Calculations with r2SCAN in VASP provided the effective hole mass and band gap of 10 crystals of space group R3m, which are summarized in the table below.

| crystal | hole mass (mₑ) | band gap (eV) |
|---|---|---|
| Ga4CdSb4S | 0.1 | 0.4 |
| In5As2P3 | 0.1 | 0.5 |
| SrSbH | 0.2 | 0.6 |
| Mg2Zn3TeS4 | 0.4 | 0.7 |
| Zr4NiPt3Ge4 | 0.5 | 1.0 |
| Si2GeN4 | 0.8 | 3.2 |
| Al3B4N7 | 0.9 | 3.7 |
| Ti3ZnCdO8 | 2.0 | 2.4 |
| KClO3 | 2.7 | 5.6 |
| WSiSn2O8 | 3.3 | 2.3 |

Crystals that contain oxygen, of which there are 3, show a mean effective hole mass of 2.7 mₑ, while the other crystals average 0.4 mₑ. The effective hole mass and the band gap tend to rise together: a larger effective hole mass usually comes with a larger band gap. Not every pair follows the rule. For WSiSn2O8 the effective hole mass is 3.3 mₑ and for Al3B4N7 it is 0.9 mₑ, yet the band gap of WSiSn2O8 (2.3 eV) is smaller than that of Al3B4N7 (3.7 eV).